# Table of estimated Vickers hardness and band gap for crystals of space group P-43m

The data set covers 9 crystals of space group P-43m. Their estimated Vickers hardness and band gap are computed values, from PBE calculations run in VASP.

| crystal | estimated Vickers hardness (GPa) | band gap (eV) |
|---|---|---|
| Ga4P3N | 9 | 0.000 |
| Ge3Sn5 | 4 | 0.000 |
| Si3Sn5 | 5 | 0.000 |
| In4AsP3 | 4 | 0.174 |
| Si7Sn | 8 | 0.208 |
| Si5Sn3 | 6 | 0.393 |
| Al3GaSb4 | 4 | 0.396 |
| Al3InSb4 | 4 | 0.780 |
| Si3SnC4 | 22 | 1.755 |

Within this table, band gap and estimated Vickers hardness show no clear relationship.